Calculations with MACE-MPA-0, run in MACE, provide the distance to the site's neighbours and change in volume per atom of the 9 point defects in crystals that contain bismuth below.

| crystal | crystal structure | defect | mean distance to neighbours (Å) | change in volume (%) |
|---|---|---|---|---|
| Si3Bi2O9 | P6_3/m | H-doped, cell of 28 atoms | 1.66 | -0.61 |
| Bi | R-3m | 3.12% Sn | 3.07 | -0.46 |
| AlGaBi2 | Cm | As-doped, cell of 24 atoms | 2.55 | -2.64 |
| Bi7Sb | R3m | 14.3% Ge | 2.89 | -4.56 |
| YNiBi | half-Heusler | Pb-doped, cell of 24 atoms | 2.82 | 0.41 |
| Ni3Sn3Bi | Cm | 6.67% Cu | 2.75 | 0.53 |
| Bi2SeO2 | I4/mmm | 10% Ru | 2.54 | -0.94 |
| BaBiO3 | C2/m | 4.17% N | 2.19 | -0.33 |
| La3Pt3Bi4 | I-43d | 16.7% Hf | 3.29 | -2.52 |

No crystal here exceeds La3Pt3Bi4 with 16.7% Hf in distance to the site's neighbours (3.29 Å), and none falls below H-doped Si3Bi2O9 (1.66 Å). No clear pattern connects the changes in volume per atom in this table with the distances to the site's neighbours. The mean distance to the site's neighbours is 2.13 Å for the 3 crystals that contain oxygen and 2.90 Å for all other entries.